Computed Young's modulus, Poisson's ratio and minimum optical phonon frequency for a set of crystals that contain ruthenium

Every value in the table below is a calculated one: UPET 0.3.1 was used with PET-OMat-S to obtain the Young's modulus, Poisson's ratio and minimum optical phonon frequency of 6 crystals that contain ruthenium.

| crystal | structure | Young's modulus (GPa) | Poisson's ratio | min. optical phonon at Γ (cm⁻¹) |
|---|---|---|---|---|
| Ni3Ru7 | Amm2 | 329.29 | 0.290 | 82 |
| Co2RhRu2 | R3m | 333.24 | 0.234 | 82 |
| Ti2TaRu3 | P4/mmm | 236.36 | 0.320 | 92 |
| NiIrRu2 | P3m1 | 338.14 | 0.293 | 102 |
| Ru2WMo | P4/mmm | 296.80 | 0.320 | 110 |
| AlAgPtRu | F-43m | 123.10 | 0.384 | 126 |

The minimum optical phonon frequency follows the Poisson's ratio fairly well here. In most pairs of crystals, the one with the higher Poisson's ratio also has the higher minimum optical phonon frequency. One exception is worth pointing out: Ti2TaRu3 has a higher Poisson's ratio than NiIrRu2 (0.320 against 0.293), but its minimum optical phonon frequency is lower, 92 cm⁻¹ compared with 102 cm⁻¹. In Poisson's ratio, Ni3Ru7 and NiIrRu2 hardly differ (0.290 and 0.293). In minimum optical phonon frequency, on the other hand, they are clearly different (82 cm⁻¹ and 102 cm⁻¹).